**Table of mean nearest-neighbour distance and in-plane Young's modulus: sheets that contain tantalum**

For 6 sheets that contain tantalum I calculated the mean nearest-neighbour distance and in-plane Young's modulus with PET-MAD-S 1.6, using UPET 0.3.1. The results are in the table.

<table>
<tr><th>crystal</th><th>mean nearest-neighbour distance (Å)</th><th>in-plane Young's modulus (N/m)</th></tr>
<tr><td>Ta2CS2</td><td>2.336</td><td>183.9</td></tr>
<tr><td>TaS2</td><td>2.469</td><td>86.3</td></tr>
<tr><td>Ta2Te2C</td><td>2.492</td><td>111.2</td></tr>
<tr><td>TaSeS</td><td>2.514</td><td>77.2</td></tr>
<tr><td>TaSe2</td><td>2.600</td><td>68.1</td></tr>
<tr><td>TaMoTe4</td><td>2.758</td><td>60.3</td></tr>
</table>

- Sorting by in-plane Young's modulus roughly reverses the order by mean nearest-neighbour distance, since higher in-plane Young's moduli tend to come with smaller mean nearest-neighbour distances.
- One pair that does not fit is Ta2Te2C (in-plane Young's modulus 111.2 N/m, mean nearest-neighbour distance 2.492 Å) and TaS2 (in-plane Young's modulus 86.3 N/m, mean nearest-neighbour distance 2.469 Å). The in-plane Young's modulus of Ta2Te2C is higher, and still its mean nearest-neighbour distance is larger.
- TaMoTe4 has the largest mean nearest-neighbour distance in the table, 2.758 Å, and Ta2CS2 has the smallest mean nearest-neighbour distance, 2.336 Å.